For 14 crystals that contain antimony we calculated the maximum zone-centre phonon frequency without LO shift, elastic constant C12 and heat capacity at 300 K with PET-OMAD-S, using UPET, and collected the results in the table below.

| crystal | structure | max. phonon at Γ, no LO shift (cm⁻¹) | C12 (GPa) | isobaric heat capacity at 300 K (J/(K·mol of atoms)) |
|---|---|---|---|---|
| ScPtSb | half-Heusler | 226.3 | 82.2 | 24 |
| AlBSbN | R3m | 838.4 | 77.0 | 18 |
| YPtSb | half-Heusler | 185.4 | 71.9 | 24 |
| Ti3Sb | Pm-3n | 272.7 | 70.6 | 24 |
| LaAgSb2 | P4/nmm | 151.2 | 58.2 | 25 |
| Al3SbP2 | P3m1 | 424.4 | 49.9 | 22 |
| Al2SbP | P3m1 | 398.9 | 44.8 | 22 |
| In4SbAs3 | P3m1 | 210.2 | 37.7 | 24 |
| InSb | wurtzite | 173.8 | 34.1 | 24 |
| Al3InSb4 | R3m | 322.7 | 30.9 | 23 |
| Li3Sb | Fm-3m | 345.3 | 27.4 | 23 |
| BaCd2Sb2 | P-3m1 | 137.4 | 26.3 | 25 |
| BaMg2Sb2 | P-3m1 | 230.2 | 21.3 | 24 |
| KSnSb | P6_3mc | 169.2 | 15.3 | 25 |

Across the table, a higher heat capacity at 300 K tends to go with a lower maximum zone-centre phonon frequency without LO shift. On average, the maximum zone-centre phonon frequency without LO shift is 496.1 cm⁻¹ for the 4 crystals that contain aluminium, and 210.2 cm⁻¹ for the rest. Of the crystals listed, AlBSbN has the highest maximum zone-centre phonon frequency without LO shift (838.4 cm⁻¹) and BaCd2Sb2 the lowest (137.4 cm⁻¹).